## Extinction coefficient at 589 nm and extinction coefficient at 193 nm for a set of crystals that contain indium

The table covers 11 crystals that contain indium. Their extinction coefficient at 589 nm and extinction coefficient at 193 nm were not measured but calculated, using r2SCAN (shifted to the HSE06 gap) as implemented in VASP.

<table>
<tr><th>crystal</th><th>extinction coefficient at 589 nm</th><th>extinction coefficient at 193 nm</th></tr>
<tr><td>In6FeOs (Pmn2_1)</td><td>1.26</td><td>2.86</td></tr>
<tr><td>In12FeOs3 (Amm2)</td><td>1.22</td><td>2.84</td></tr>
<tr><td>In3Os (P4_2/mnm)</td><td>1.01</td><td>2.79</td></tr>
<tr><td>InTe (I4/mcm)</td><td>0.60</td><td>2.21</td></tr>
<tr><td>In4Cu4Se5S3 (Imm2)</td><td>0.45</td><td>1.84</td></tr>
<tr><td>Sc2In2P3F3 (C2)</td><td>0.33</td><td>1.59</td></tr>
<tr><td>GaInCu2S4 (I-42m)</td><td>0.24</td><td>1.55</td></tr>
<tr><td>Sc2In2As3F3 (C2)</td><td>0.85</td><td>1.53</td></tr>
<tr><td>In2O3 (R-3c)</td><td>0.00</td><td>0.48</td></tr>
<tr><td>Ba3In2O6 (I4/mmm)</td><td>0.00</td><td>0.39</td></tr>
<tr><td>Al7InN8 (P-3m1)</td><td>0.00</td><td>0.16</td></tr>
</table>

In most pairs of crystals, the one with the higher extinction coefficient at 193 nm also had the higher extinction coefficient at 589 nm. Not every pair followed it. In4Cu4Se5S3 had a higher extinction coefficient at 193 nm than Sc2In2As3F3 (1.84 against 1.53), but an extinction coefficient at 589 nm of 0.45, which was lower than the 0.85 of Sc2In2As3F3.